## Computed density of states near the Fermi level and work function for films that contain aluminium

For 7 films that contain aluminium, we calculate the density of states near the Fermi level and work function with PBE+D3(BJ), running the calculations in CP2K, and collect the results in the table below. We take the structures as relaxed with PBEsol and do not relax them again.

| crystal | crystal structure | film | DOS within 0.2 eV of the Fermi level (states/eV per atom) | work function (eV) |
|---|---|---|---|---|
| NaAlSi(100) | P4/nmm | 16.4 Å | 0.09 | 3.6 |
| AlAg(11-20) | R-3m | 5.8 Å | 0.31 | 4.0 |
| Al3Cu(10-10) | P-3m1 | 7.2 Å | 0.30 | 4.1 |
| Al3Cu2(010) | C2/m | 17.5 Å | 0.34 | 4.2 |
| AlBPN(010) | Cm | 4.6 Å | 0.30 | 4.3 |
| AlGa2Sb2As(100) | I-4m2 | 8.0 Å | 0.50 | 4.4 |
| Al5Cu3Ag2(010) | C2/m | 8.3 Å | 0.38 | 4.7 |

AlGa2Sb2As(100) has the highest density of states near the Fermi level in the table, 0.50 states/eV per atom, while NaAlSi(100) has the lowest, 0.09 states/eV per atom. Where the density of states near the Fermi level is higher, the work function tends to be larger too. The trend does not hold for AlAg(11-20) and AlBPN(010). The density of states near the Fermi level of AlAg(11-20) (0.31 states/eV per atom) exceeds that of AlBPN(010) (0.30 states/eV per atom), while the work function of AlAg(11-20) (4.0 eV) is smaller than the 4.3 eV of AlBPN(010).